Computed density of states near the Fermi level and formation energy of crystals of space group I4/mmm that contain gold

The following table covers 7 crystals of space group I4/mmm that contain gold and gives their density of states near the Fermi level and formation energy as calculated with LDA in VASP 6.6.1. The formula alone sets the mean atomic mass, so this column is not a calculated result.

```json
[
  {"crystal": "Au4WO4", "DOS within 0.2 eV of the Fermi level (states/eV per atom)": 0.44, "formation energy (eV/atom)": -0.547, "mean atomic mass (u)": 115.1},
  {"crystal": "Zr2Au", "DOS within 0.2 eV of the Fermi level (states/eV per atom)": 0.54, "formation energy (eV/atom)": -0.444, "mean atomic mass (u)": 126.5},
  {"crystal": "Au3Pt", "DOS within 0.2 eV of the Fermi level (states/eV per atom)": 0.33, "formation energy (eV/atom)": 0.032, "mean atomic mass (u)": 196.5},
  {"crystal": "In4Au3", "DOS within 0.2 eV of the Fermi level (states/eV per atom)": 0.29, "formation energy (eV/atom)": -0.104, "mean atomic mass (u)": 150.0},
  {"crystal": "NiAuSn", "DOS within 0.2 eV of the Fermi level (states/eV per atom)": 0.64, "formation energy (eV/atom)": -0.164, "mean atomic mass (u)": 124.8},
  {"crystal": "AlAu2", "DOS within 0.2 eV of the Fermi level (states/eV per atom)": 0.23, "formation energy (eV/atom)": -0.375, "mean atomic mass (u)": 140.3},
  {"crystal": "LiAu8", "DOS within 0.2 eV of the Fermi level (states/eV per atom)": 0.27, "formation energy (eV/atom)": -0.168, "mean atomic mass (u)": 175.9}
]
```

Au3Pt has the highest formation energy in the table, at 0.032 eV/atom, and Au4WO4 the lowest, at -0.547 eV/atom. In general, where the formation energy is higher, the mean atomic mass is higher too. Compare NiAuSn and AlAu2. The formation energy of NiAuSn is higher, -0.164 eV/atom against -0.375 eV/atom, yet its mean atomic mass of 124.8 u is lower than the 140.3 u of AlAu2.